Crystals of space group C2/m that contain nitrogen: transverse speed of sound, longitudinal speed of sound, bulk modulus and formation energy

Below are 12 crystals of space group C2/m that contain nitrogen. For each one the table gives the transverse speed of sound, longitudinal speed of sound, bulk modulus and formation energy, as calculated with PET-OMat-S in UPET 0.3.1.

```
crystal     transverse speed of sound (km/s)  longitudinal speed of sound (km/s)  bulk modulus (GPa)  formation energy (eV/atom)
YSc2N3                                  5.24                                8.54               174.7                     -1.8619
ZrHf2TiN4                               3.70                                6.50               242.4                     -1.7883
Hf2Ti3CN4                               4.13                                7.15               250.2                     -1.6247
Al2Ga3InN6                              4.09                                7.31               200.8                     -0.3198
Sc2AlInN4                               4.56                                7.98               193.0                     -1.1338
Zr5C2N3                                 4.69                                7.93               232.2                     -1.5047
Y3In4N7                                 3.35                                6.03               151.3                     -0.6307
Hf2SiN3                                 3.61                                6.20               235.4                     -1.0484
CrMo3N2                                 3.67                                6.90               261.3                     -0.2684
NbMo5N6                                 4.80                                8.26               334.4                     -0.5597
Y2Al3InN6                               4.38                                7.64               184.1                     -1.0053
Sc5In2N7                                4.65                                7.88               180.9                     -1.3103
```

At the top end of the transverse speed of sound range sits YSc2N3 with 5.24 km/s, and at the bottom end sits Y3In4N7 with 3.35 km/s. Crystals with a higher transverse speed of sound tend to have a higher longitudinal speed of sound as well, though there are exceptions. Counterexample: ZrHf2TiN4, transverse speed of sound 3.70 km/s, longitudinal speed of sound 6.50 km/s, against CrMo3N2, transverse speed of sound 3.67 km/s, longitudinal speed of sound 6.90 km/s. The transverse speed of sound is higher for ZrHf2TiN4, the longitudinal speed of sound lower. The 3 crystals that contain scandium have a mean transverse speed of sound of 4.82 km/s. The rest average 4.05 km/s.